### Values of defect formation energy and maximum shift of a host atom in a set of cadmium interstitials in crystals that contain cadmium

For 10 cadmium interstitials in crystals that contain cadmium, the defect formation energy and maximum shift of a host atom were calculated with PBEsol using VASP, and the results are collected below.

```
crystal   crystal structure                             defect  defect formation energy (eV)  max. shift of a host atom (Å)
ScCd3              P6_3/mmc  Cd interstitial, cell of 25 atoms                         2.313                          2.059
Rb2CdCl4             I4/mmm  Cd interstitial, cell of 36 atoms                         1.330                          0.562
CdS               rock salt  Cd interstitial, cell of 33 atoms                         3.228                          0.469
CdO                wurtzite  Cd interstitial, cell of 37 atoms                         1.249                          0.361
Cd2AsP3                  C2  Cd interstitial, cell of 25 atoms                         1.260                          0.275
Zn3Cd2S5                R3m  Cd interstitial, cell of 31 atoms                         2.861                          0.182
Cd2TeSe               P-4m2  Cd interstitial, cell of 33 atoms                         2.009                          0.118
CdAuSb         half-Heusler  Cd interstitial, cell of 25 atoms                         1.561                          0.117
BaCd2Sb2              P-3m1  Cd interstitial, cell of 31 atoms                         0.974                          0.107
CdTe            zinc blende  Cd interstitial, cell of 33 atoms                         2.502                          0.088
```

The table shows no clear relation between maximum shift of a host atom and defect formation energy. The largest maximum shift of a host atom in the table belongs to the Cd interstitial in ScCd3 (2.059 Å), the smallest maximum shift of a host atom to the Cd interstitial in CdTe (0.088 Å). The energies listed are for neutral defects. Atoms removed or added are exchanged with the pure elements.